**Table of mean nearest-neighbour distance, elastic constant C11, elastic constant C33 and minimum optical phonon frequency for crystals of space group P4/mmm**

This table contains calculated values of the mean nearest-neighbour distance, elastic constant C11, elastic constant C33 and minimum optical phonon frequency for 15 crystals of space group P4/mmm. The calculations were made with PET-OMat-S in UPET.

| crystal | mean nearest-neighbour distance (Å) | C11 (GPa) | C33 (GPa) | min. optical phonon at Γ (cm⁻¹) |
|---|---|---|---|---|
| Zr2Fe4SnC | 2.5528 | 234.7 | 241.83 | -308.52 |
| Hg3SnTe2S2 | 2.9127 | 80.4 | 47.47 | -122.63 |
| CsLiCoF4 | 2.2016 | 95.6 | 42.36 | -64.29 |
| CaCdSn2 | 3.3286 | 69.7 | 59.64 | 47.67 |
| NiAgRu2 | 2.6160 | 290.4 | 247.83 | 66.89 |
| Al6CuPt | 2.7444 | 141.6 | 178.33 | 75.41 |
| Ru2SiGe | 2.5855 | 439.7 | 418.49 | 95.14 |
| Mn3Zn2Ga | 2.6388 | 179.9 | 136.41 | 99.66 |
| TiGa2Ag | 2.8216 | 154.6 | 169.39 | 106.20 |
| MnFe2CoNi8 | 2.4882 | 226.4 | 239.75 | 112.63 |
| TiAl2Mo | 2.7463 | 226.1 | 175.28 | 117.93 |
| TiAl5Cu | 2.5781 | 161.2 | 143.72 | 141.04 |
| Ti3Co | 2.6458 | 199.2 | 183.46 | 151.54 |
| CuIr | 2.6555 | 319.2 | 228.17 | 160.46 |
| Zn2CrFe | 2.5909 | 89.6 | 143.64 | 163.96 |

An elastic constant C11 of 439.7 GPa is calculated for Ru2SiGe, the highest value in the table. The lowest, 69.7 GPa, belongs to CaCdSn2. A tendency is seen for the elastic constant C33 to be higher in crystals whose elastic constant C11 is higher.

Mn3Zn2Ga does not follow this tendency. Compared with Al6CuPt, it has the higher elastic constant C11 (179.9 GPa against 141.6 GPa), but the lower elastic constant C33 (136.41 GPa against 178.33 GPa). In addition, CsLiCoF4 deviates from the tendency when compared with CaCdSn2. Its elastic constant C11 is higher (95.6 GPa compared with 69.7 GPa), whereas its elastic constant C33 is lower than that of CaCdSn2 (42.36 GPa compared with 59.64 GPa). A negative value in the table denotes an imaginary phonon frequency. Such a frequency indicates that the structure is not stable in this form. The calculations do not indicate whether each crystal can be made, and some of those listed exist only on paper.